Density of states near the Fermi level and defect formation energy of point defects in crystals that contain titanium, calculated values

The following table gives density of states near the Fermi level and defect formation energy for 15 point defects in crystals that contain titanium. The values were obtained from r2SCAN calculations performed with the unnamed plane-wave code.

<table>
<tr><th>crystal</th><th>crystal structure</th><th>defect</th><th>DOS within 0.4 eV of the Fermi level (states/eV per atom)</th><th>defect formation energy (eV)</th></tr>
<tr><td>TiMoSi2C4</td><td>P3m1</td><td>C-on-Si antisite (site 2 of 2), cell of 32 atoms</td><td>0.34</td><td>4.462</td></tr>
<tr><td>Ti3Sn</td><td>Cu3Au type</td><td>Sn vacancy, cell of 31 atoms</td><td>1.30</td><td>3.817</td></tr>
<tr><td>Zr2HfTiSi4</td><td>Pm</td><td>Hf vacancy, cell of 31 atoms</td><td>0.39</td><td>3.749</td></tr>
<tr><td>TiTaAl2</td><td>C2/m</td><td>Al vacancy (next to 4 Al, 5 Ta and 3 Ti), cell of 35 atoms</td><td>0.60</td><td>3.118</td></tr>
<tr><td>HfTi4N5</td><td>R-3m</td><td>N vacancy (site 2 of 3), cell of 39 atoms</td><td>0.40</td><td>3.118</td></tr>
<tr><td>Ti4Al2WC3</td><td>R3m</td><td>W-on-Al antisite (next to 6 Al and 6 Ti), cell of 40 atoms</td><td>0.41</td><td>2.364</td></tr>
<tr><td>TiNbSi4</td><td>F222</td><td>Si vacancy (10-fold site), cell of 35 atoms</td><td>0.33</td><td>2.330</td></tr>
<tr><td>TiAlIr2</td><td>P4/mmm</td><td>Ir vacancy, cell of 31 atoms</td><td>0.36</td><td>2.068</td></tr>
<tr><td>TiNb2MoSi8</td><td>C222</td><td>Si vacancy (next to 1 Mo, 2 Nb, 9 Si and 2 Ti), cell of 23 atoms</td><td>0.36</td><td>1.667</td></tr>
<tr><td>TiW2CN2</td><td>P-6m2</td><td>C-on-N antisite, cell of 24 atoms</td><td>0.29</td><td>1.606</td></tr>
<tr><td>Zr2Hf2TiN5</td><td>R3m</td><td>H interstitial, cell of 41 atoms</td><td>0.31</td><td>1.411</td></tr>
<tr><td>Ti4As3</td><td>I-43d</td><td>As-on-Ti antisite, cell of 28 atoms</td><td>0.68</td><td>0.947</td></tr>
<tr><td>TiMo</td><td>Cmmm</td><td>Ti-on-Mo antisite, cell of 32 atoms</td><td>1.10</td><td>0.008</td></tr>
<tr><td>Ti5Ge3</td><td>P6_3/mcm</td><td>N interstitial, cell of 33 atoms</td><td>0.65</td><td>-3.988</td></tr>
<tr><td>Ti2C</td><td>Fd-3m</td><td>O interstitial, cell of 25 atoms</td><td>0.48</td><td>-6.152</td></tr>
</table>

The defect formation energy and the density of states near the Fermi level of these crystals do not appear to be related in any systematic way. The defect energies refer to neutral defects and to atoms exchanged with the pure elements.